**Maximum zone-centre phonon frequency without LO shift, minimum direct gap and volume per atom of crystals that contain lead**

We calculated maximum zone-centre phonon frequency without LO shift, minimum direct gap and volume per atom for 10 crystals that contain lead. The method was PBE, and the program was VASP.

| crystal | max. phonon at Γ, no LO shift (cm⁻¹) | minimum direct gap (eV) | volume per atom (Å³) |
|---|---|---|---|
| MgPb2TeO6 (Fm-3m) | 728.49 | 2.280 | 13.2 |
| MgNb2Pb3O9 (P-3m1) | 793.58 | 2.648 | 13.5 |
| Ca2ZrPbO6 (Fm-3m) | 802.59 | 2.694 | 14.6 |
| YPb2BiO6 (Fm-3m) | 718.60 | 1.937 | 15.8 |
| MgPbSeS (Pmm2) | 308.22 | 0.463 | 26.5 |
| Pb4SeS3 (Pm-3m) | 102.47 | 0.424 | 27.9 |
| Pb6Se5S (C2/m) | 159.17 | 0.446 | 29.6 |
| CaHgPbSe3 (P-6) | 208.19 | 0.686 | 36.6 |
| Cs2GePbBr6 (P4/mmm) | 144.93 | 1.070 | 39.5 |
| LiPbI3 (cubic perovskite) | 71.43 | 1.418 | 51.1 |

As a tendency, a higher maximum zone-centre phonon frequency without LO shift goes with a smaller volume per atom. One exception involves Ca2ZrPbO6 and MgPb2TeO6. Of the two, Ca2ZrPbO6 has the higher maximum zone-centre phonon frequency without LO shift, 802.59 cm⁻¹ to 728.49 cm⁻¹. Its volume per atom, at 14.6 Å³, is larger than the 13.2 Å³ of MgPb2TeO6. For the 4 crystals that contain oxygen, the mean maximum zone-centre phonon frequency without LO shift is 760.82 cm⁻¹. For the rest it is 165.74 cm⁻¹. The maximum zone-centre phonon frequency without LO shift ranges from 71.43 cm⁻¹ for LiPbI3 to 802.59 cm⁻¹ for Ca2ZrPbO6.